The following table collects calculated change in volume per atom and distance to the site's neighbours for 8 point defects in crystals that contain niobium. We obtain them with PBEsol in CP2K 2026.2.

| crystal | crystal structure | defect | change in volume (%) | mean distance to neighbours (Å) |
|---|---|---|---|---|
| NbN | NiAs type | 25% Ti | -2.6 | 2.144 |
| TaNbO5 | Pm | 10% Cl | 2.0 | 2.422 |
| NbFeSb | half-Heusler | Se-doped, cell of 24 atoms | -1.5 | 2.483 |
| TiNbO4 | Pmma | Zr-doped, cell of 24 atoms | 3.1 | 2.024 |
| TaNb3As2P2 | Pmm2 | 12.5% S | -0.2 | 2.544 |
| NbCrN | P4/nmm | 25% Bi | 8.2 | 2.376 |
| TaNb2P3 | C2 | 25% Mo | -1.7 | 2.502 |
| Ta2Nb4AsP5 | Imm2 | 25% Zr | 2.6 | 2.626 |

Of all entries, Ta2Nb4AsP5 with 25% Zr has the largest distance to the site's neighbours, at 2.626 Å, and Zr-doped TiNbO4 the smallest distance to the site's neighbours, at 2.024 Å. Knowing the change in volume per atom of a crystal in this table tells us little about its distance to the site's neighbours. Crystals that contain phosphorus, 3 in this table, reach a mean distance to the site's neighbours of 2.557 Å, while the others average 2.290 Å.